**Computed band gap and volume per atom for crystals of space group C222_1**

Calculations with PBE, carried out in VASP, provide the band gap and volume per atom of the 15 crystals of space group C222_1 listed below. It should be noted that PBE generally gives band gaps below the measured ones.

| crystal | band gap (eV) | volume per atom (Å³) |
|---|---|---|
| GaIn2Sb3 | 0.000 | 34.230 |
| Zn2CdTe3 | 0.849 | 31.611 |
| Ga3Sb2P | 0.182 | 26.522 |
| Al3SbAs2 | 1.283 | 25.620 |
| Si2Ge3Pb | 0.000 | 25.034 |
| Ga3AsP2 | 1.088 | 21.751 |
| HfSiO4 | 4.683 | 21.407 |
| SiPbO4 | 1.398 | 18.510 |
| AlPO4 | 5.472 | 15.797 |
| SiO2 | 5.519 | 15.752 |
| GaPO4 | 4.412 | 15.026 |
| TiTaSiC3 | 0.000 | 12.646 |
| Si2C | 0.000 | 12.432 |
| MgZn2O3 | 1.470 | 12.309 |
| TiVW2N2 | 0.000 | 11.667 |

- The largest volume per atom in the table belongs to GaIn2Sb3 (34.230 Å³). The smallest belongs to TiVW2N2 (11.667 Å³).
- From these data, no systematic connection between volume per atom and band gap can be identified.
- For the 3 crystals in the table that contain antimony, the mean volume per atom amounts to 28.791 Å³. The remaining crystals average 17.829 Å³.
- The volume per atom is nearly the same for Ga3AsP2 and HfSiO4 (21.751 Å³ and 21.407 Å³), but their band gaps differ clearly, at 1.088 eV and 4.683 eV.